Table of band gaps for crystals of space group P6_3/mmc

Below you find the band gaps for 15 crystals of space group P6_3/mmc. The numbers are calculated values. We used r2SCAN in Quantum ESPRESSO. The structures used here come from an earlier relaxation with PBE. The mean atomic mass is listed for comparison. It is worked out from the formula alone.

```
crystal  band gap (eV)  mean atomic mass (u)
KAu2             0.000                144.35
AlW4C3           0.000                 99.80
BaCuP            0.000                 77.28
TaC              0.000                 96.48
MoN              0.000                 54.98
BaVS3            0.000                 56.89
Pd               0.000                106.42
Si               0.585                 28.09
LiS              1.307                 19.50
LaAgO2           3.115                 69.69
AlN              3.688                 20.49
CaReH9           3.724                 21.40
SrReH9           4.140                 25.72
BaReH9           4.318                 30.24
KCl              5.241                 37.27
```

The mean atomic mass and the band gap mostly move in opposite directions here. Where the mean atomic mass is higher, the band gap is usually smaller. Compare KCl with LiS. The mean atomic mass is 37.27 u for KCl and 19.50 u for LiS. By the tendency, you would expect the opposite of what we find: the band gap of KCl is larger, 5.241 eV against 1.307 eV. BaReH9 and AlN are another exception. BaReH9 has the higher mean atomic mass (30.24 u against 20.49 u). Yet its band gap is larger: 4.318 eV against 3.688 eV. The mean band gap is 4.061 eV for the 3 crystals that contain hydrogen. It is 1.161 eV for all the others.